The table gives calculated change in volume per atom and distance to the site's neighbours for 13 strontium-doped crystals. The calculations were done in VASP at the r2SCAN level.

| crystal | crystal structure | defect | change in volume (%) | mean distance to neighbours (Å) |
|---|---|---|---|---|
| InAs | zinc blende | Sr-doped, cell of 32 atoms | 2.55 | 2.94 |
| CaB6 | Pm-3m | Sr-doped, cell of 28 atoms | 0.98 | 3.05 |
| LaRu2P2 | I4/mmm | Sr-doped, cell of 25 atoms | 0.61 | 3.35 |
| ThSc3As4 | Pm-3m | Sr-doped, cell of 32 atoms | 0.28 | 2.86 |
| Rb2KAu3Sb2 | R-3m | Sr-doped, cell of 32 atoms | 0.07 | 4.02 |
| BaPtP | P2_13 | Sr-doped, cell of 24 atoms | −0.87 | 3.66 |
| K2MoO4 | C2/m | Sr-doped, cell of 28 atoms | −0.89 | 2.57 |
| BaSi2 | P4_332 | Sr-doped, cell of 24 atoms | −1.04 | 3.35 |
| Ba5Al5Pb | P-6m2 | Sr-doped, cell of 33 atoms | −1.05 | 3.50 |
| BaAgBi | P6_3/mmc | Sr-doped, cell of 24 atoms | −1.16 | 3.66 |
| K2PdCl4 | P4/mmm | Sr-doped, cell of 28 atoms | −2.25 | 3.05 |
| PbTiO3 | P4mm | Sr-doped, cell of 40 atoms | −2.37 | 2.68 |
| RbNaH2 | P4/mmm | Sr-doped, cell of 32 atoms | −3.03 | 2.51 |

Looking at the change in volume per atom, the two ends are Sr-doped InAs (2.55 %) and Sr-doped RbNaH2 (−3.03 %). In this table we could not see any clear relation between the distance to the site's neighbours and the change in volume per atom.